The following table gathers the electron affinity, band gap and ionisation energy of 6 films with (001) faces. All values come from calculations with PBEsol, carried out in SIESTA. All crystal structures had first been relaxed with PBE, and the calculations were then carried out on those structures.

```
crystal,crystal structure,film,electron affinity (eV),band gap (eV),ionisation energy (eV)
SiO2(001),P4_2/mnm,5.4 Å,4.00,3.962,7.963
ScTaO4(001),P2/c,10.3 Å,3.28,3.234,6.519
CsGaS2(001),C2/c,8.3 Å,2.25,2.722,4.972
Ge(001),diamond,"8.6 Å, H-capped",3.70,1.121,4.817
LuNbO4(001),P2_1,16.0 Å,0.99,2.736,3.727
SrLaI4(001),C2/c,6.2 Å,2.51,0.466,2.977
```

Of the crystals in the table, SiO2(001) has the largest band gap, 3.962 eV, and SrLaI4(001) the smallest, 0.466 eV. On the whole, crystals with a higher ionisation energy also tend to have a larger band gap, although the trend is not without exceptions. CsGaS2(001) is one case that doesn't fit. Its ionisation energy of 4.972 eV is higher than the 3.727 eV of LuNbO4(001). Its band gap of 2.722 eV is smaller than the 2.736 eV of LuNbO4(001). Averaging over the 3 crystals that contain oxygen, we obtain a band gap of 3.311 eV, whereas the rest of the table gives 1.436 eV.